Films that contain gallium: band gap and mean nearest-neighbour distance

The band gap and mean nearest-neighbour distance in the following table were computed in VASP with PBE, for 10 films that contain gallium.

```
crystal           crystal structure    film  band gap (eV)  mean nearest-neighbour distance (Å)
GaMoSi(0001)                 P3_212  13.2 Å          0.000                                 2.58
Ga3SbAsP(11-20)                P3m1   6.2 Å          0.354                                 2.46
Ga4InP5(100)                   Imm2   5.9 Å          0.596                                 2.38
Al3Ga2Sb4As(100)               Imm2   4.3 Å          0.814                                 2.59
AlGa4P5(100)                    I-4  13.1 Å          1.232                                 2.38
Al2GaP3(100)                  I-4m2   7.8 Å          1.379                                 2.35
AgGaS2(110)                   I-42d  10.2 Å          1.589                                 2.33
AlGaIn2As4(010)                  Cm   4.2 Å          1.665                                 2.48
GaCuPCl(11-20)                  R3m   7.7 Å          1.840                                 2.24
AlGaO3(100)                    C2/m  17.7 Å          2.977                                 1.86
```

Crystals with a larger mean nearest-neighbour distance mostly have a smaller band gap. Compare AlGaIn2As4(010) and Ga4InP5(100): the mean nearest-neighbour distance is larger for AlGaIn2As4(010) (2.48 Å, against 2.38 Å), but the band gap is larger (1.665 eV, against 0.596 eV).